The values below are mean nearest-neighbour distance and surface energy of 8 films with (110) faces, computed with PBE as implemented in VASP.

```
crystal        crystal structure    film  mean nearest-neighbour distance (Å)  surface energy (J/m²)
In2Si2O7(110)               C2/m  10.5 Å                                1.736                    0.8
HfC(110)             zinc blende   8.9 Å                                2.127                    2.0
FeNiPt2(110)              P4/mmm   7.7 Å                                2.617                    2.1
MgSnS2(110)               P4/mmm   8.4 Å                                2.648                    0.2
MnPtSb(110)         half-Heusler   4.4 Å                                2.568                    1.0
VFeCoSi(110)               F-43m   4.0 Å                                2.284                    2.1
YAu(110)               CsCl type  12.7 Å                                3.033                    0.9
Al3InCu2(110)               Fmm2   4.4 Å                                2.528                    0.9
```

The data give no sign of a clear connection between surface energy and mean nearest-neighbour distance.